Calculated volume per atom and formation energy for crystals of space group P422

Below you will find 10 crystals of space group P422, each with its volume per atom and formation energy as calculated in CP2K with PBE.

| crystal | volume per atom (Å³) | formation energy (eV/atom) |
|---|---|---|
| ZrHfGe2O8 | 10.543 | −2.487 |
| HfTi2RuO8 | 10.046 | −2.451 |
| TaVS8 | 18.213 | −0.482 |
| Al8Cu2PtIr | 15.569 | −0.422 |
| TaWS8 | 18.832 | −0.403 |
| TaWSe8 | 23.262 | −0.340 |
| TaNbTe8 | 31.092 | −0.258 |
| TaWTe8 | 30.986 | −0.115 |
| NiPtRh2Pb8 | 23.409 | −0.001 |
| WSnTe8 | 36.263 | 0.090 |

Of the crystals in the table, WSnTe8 has the largest volume per atom (36.263 Å³) and HfTi2RuO8 the smallest volume per atom (10.046 Å³). There is a tendency for a larger volume per atom to go with a higher formation energy. It is a tendency, not a strict rule. The tendency does not hold for TaNbTe8 and NiPtRh2Pb8. Although TaNbTe8 has a larger volume per atom (31.092 Å³ against 23.409 Å³), its formation energy (−0.258 eV/atom) is lower than that of NiPtRh2Pb8 (−0.001 eV/atom). Look at TaWS8 18.832 Å³, TaWSe8 23.262 Å³, TaWTe8 30.986 Å³, where just one element goes down the periodic table within its group. The volume per atom increases throughout.